Included here are 8 cadmium-doped crystals that contain indium, each with its distance to the site's neighbours and change in volume per atom. The calculations were carried out in VASP at the PBEsol level.

```
crystal      crystal structure                      defect  mean distance to neighbours (Å)  change in volume (%)
In                         bcc  Cd-doped, cell of 32 atoms                             3.17                 −0.38
In4CuAg                   I422  Cd-doped, cell of 24 atoms                             2.90                  1.43
CsRbLiInCl6              F-43m  Cd-doped, cell of 40 atoms                             2.61                  0.29
AlGaInAs3                 Pmm2  Cd-doped, cell of 24 atoms                             2.60                 −0.35
In4As3P                  P-4m2  Cd-doped, cell of 32 atoms                             2.59                 −0.41
AlInP2                   I-42d  Cd-doped, cell of 32 atoms                             2.54                 −0.14
Ga2In2AsP3                 R3m  Cd-doped, cell of 32 atoms                             2.50                 −0.48
Ga2InCuO4                P-6m2  Cd-doped, cell of 32 atoms                             2.20                  3.29
```

The values of distance to the site's neighbours span from 2.20 Å (Cd-doped Ga2InCuO4) up to 3.17 Å (Cd-doped In). Sorting by change in volume per atom does not bring the values of distance to the site's neighbours into any recognisable order.